The following table holds calculated values. It gives the band gaps for 8 crystals that contain aluminium. The calculations used optB86b-vdW in VASP. The geometries come from an earlier relaxation with rVV10, a separate method. Unlike the other columns, the mean atomic mass does not come from the calculations. It is read off the formula.

```
crystal         mean atomic mass (u)  band gap (eV)
AlB5N6 (P-62m)                 13.76            3.8
AlBN2 (Pmma)                   16.45            2.4
Al5BN6 (P-62m)                 19.15            2.2
AlB3As4 (Amm2)                 44.89            0.5
Al4B4PN7 (Pm)                  17.51            0.3
Al4B4AsN7 (Pm)                 20.26            0.0
AlGaSbN (R3m)                  58.12            0.0
AlInSbN (Cm)                   69.39            0.0
```

The table shows a tendency. The mean atomic mass mostly falls as the band gap grows. Al5BN6 and Al4B4PN7 form an exception. Al5BN6 has the larger band gap of the two, with 2.2 eV against 0.3 eV. Its mean atomic mass, however, is higher, with 19.15 u against 17.51 u.